## Electron affinity, ionisation energy and band gap of films with (001) faces: calculated values

We calculated the electron affinity, ionisation energy and band gap of 11 films with (001) faces using LDA as implemented in Quantum ESPRESSO. The table below collects the values. All crystal structures had been relaxed beforehand using PBEsol.

| crystal | crystal structure | film | electron affinity (eV) | ionisation energy (eV) | band gap (eV) |
|---|---|---|---|---|---|
| BaCl2(001) | – | 9 Å, Cl at the surface | 1.92 | 7.1 | 5.1 |
| Ba2BrCl3(001) | – | 9 Å, Br at the surface | 2.12 | 7.0 | 4.9 |
| Ba2ICl3(001) | – | 9 Å, I at the surface | 2.51 | 6.6 | 4.1 |
| PbS(001) | rock salt | 11.8 Å | 3.54 | 4.7 | 1.1 |
| Cu2S(001) | – | 8 Å, Cu at the surface | 4.04 | 5.0 | 0.9 |
| SnTe(001) | rock salt | 9.4 Å | 4.16 | 4.3 | 0.2 |
| TiO2(001) | I4_1/amd | 4.8 Å | 4.70 | 6.5 | 1.8 |
| NaAsBrF5(001) | – | 8 Å, Br at the surface | 4.85 | 7.6 | 2.7 |
| Te11Se(001) | C2 | 5.9 Å | 5.10 | 5.5 | 0.4 |
| NaAsF6(001) | – | 8 Å, F at the surface | 5.11 | 10.2 | 5.1 |
| NbNO(001) | P2_1/c | 10.2 Å | 5.64 | 7.2 | 1.5 |

Among these crystals, NaAsF6(001) had the highest ionisation energy, at 10.2 eV, and SnTe(001) the lowest, at 4.3 eV. Where the band gap was larger, the ionisation energy was usually higher too. The tendency did not hold for Ba2ICl3(001) and NbNO(001). Although Ba2ICl3(001) had the larger band gap, 4.1 eV against 1.5 eV, its ionisation energy was lower (6.6 eV against 7.2 eV).